For 8 crystals of space group C2/m, the formation energy, volume per atom, band gap and effective electron mass were calculated with PBEsol using the unnamed code. The results are given below.

```
crystal     formation energy (eV/atom)  volume per atom (Å³)  band gap (eV)  electron mass (mₑ)
Mg5Cd2O7                         -2.21                 10.53          1.587               0.272
Sc4GaN5                          -1.65                 10.84          0.344               0.287
Ca2TaN3                          -1.36                 12.61          0.787               0.320
Y2ScInN4                         -1.36                 13.07          0.876               0.369
Al4SnO8                          -2.74                 10.62          3.518               0.403
Mg2ZnHg3O6                       -1.34                 13.30          1.482               0.432
Ta2ZnCd3N6                       -0.23                 12.11          0.943               0.565
TaZnCdN3                         -0.28                 11.48          1.125               0.586
```

The formation energy is mostly higher where the effective electron mass is larger, though not in every case. Al4SnO8 and Sc4GaN5 run against this tendency: Al4SnO8 has the larger effective electron mass (0.403 mₑ against 0.287 mₑ), yet its formation energy is lower (-2.74 eV/atom against -1.65 eV/atom). For the 3 crystals that contain zinc, the mean effective electron mass is 0.528 mₑ. For the remaining crystals it is 0.330 mₑ. Of the crystals listed, TaZnCdN3 has the largest effective electron mass (0.586 mₑ) and Mg5Cd2O7 the smallest effective electron mass (0.272 mₑ).